Computed maximum gap near the Fermi level, change in volume per atom and distance to the site's neighbours for antimony-doped crystals

This table lists 17 antimony-doped crystals. For each one it gives the maximum gap near the Fermi level, change in volume per atom and distance to the site's neighbours. All values were calculated with r2SCAN in VASP 6.6.1.

| crystal | crystal structure | defect | max. gap near the Fermi level (eV) | change in volume (%) | mean distance to neighbours (Å) |
|---|---|---|---|---|---|
| GeO2 | P4_2/mnm | Sb-doped, cell of 24 atoms | 1.53 | 5.85 | 2.015 |
| NaSnN | P6_3mc | Sb-doped, cell of 24 atoms | 1.29 | 0.17 | 2.154 |
| Mg2SeS | P-4m2 | Sb-doped, cell of 32 atoms | 1.87 | 1.89 | 2.753 |
| Si7SnC8 | Cm | Sb-doped, cell of 32 atoms | 1.88 | 2.95 | 2.092 |
| Si2GeSn | Pmm2 | Sb-doped, cell of 24 atoms | 0.23 | 2.46 | 2.803 |
| Si3Ge | P-3m1 | Sb-doped, cell of 32 atoms | 0.40 | 1.47 | 2.565 |
| SiC | wurtzite | Sb-doped, cell of 36 atoms | 2.67 | 2.84 | 2.092 |
| Cd2TeSe | P3m1 | Sb-doped, cell of 36 atoms | 0.74 | 0.88 | 2.767 |
| Si3Ge2 | R-3m | Sb-doped, cell of 30 atoms | 0.48 | 1.47 | 2.601 |
| LiHS | Pmc2_1 | Sb-doped, cell of 24 atoms | 1.96 | 6.45 | 1.710 |
| In2Si2O7 | Fd-3m | Sb-doped, cell of 44 atoms | 2.23 | 4.17 | 1.966 |
| CdS2 | Pa-3 | Sb-doped, cell of 24 atoms | 1.07 | 2.97 | 2.410 |
| Ge4Te3Se | Pm | Sb-doped, cell of 32 atoms | 0.32 | 0.37 | 2.754 |
| Ga7Te10 | R32 | Sb-doped, cell of 34 atoms | 1.19 | -0.13 | 2.642 |
| Si11Sn | P-4m2 | Sb-doped, cell of 48 atoms | 0.53 | -0.19 | 2.578 |
| SiGeN2O | Cm | Sb-doped, cell of 35 atoms | 1.53 | 2.15 | 2.043 |
| HgCdTe2 | P-4m2 | Sb-doped, cell of 32 atoms | 0.23 | -0.37 | 2.740 |

The maximum gap near the Fermi level and the distance to the site's neighbours mostly pull in opposite directions. The crystals with the larger maximum gap near the Fermi level tend to have the smaller distance to the site's neighbours. But look at Sb-doped Mg2SeS and Sb-doped Si3Ge. Sb-doped Mg2SeS has the larger maximum gap near the Fermi level, 1.87 eV against 0.40 eV. Yet its distance to the site's neighbours is larger: 2.753 Å against 2.565 Å.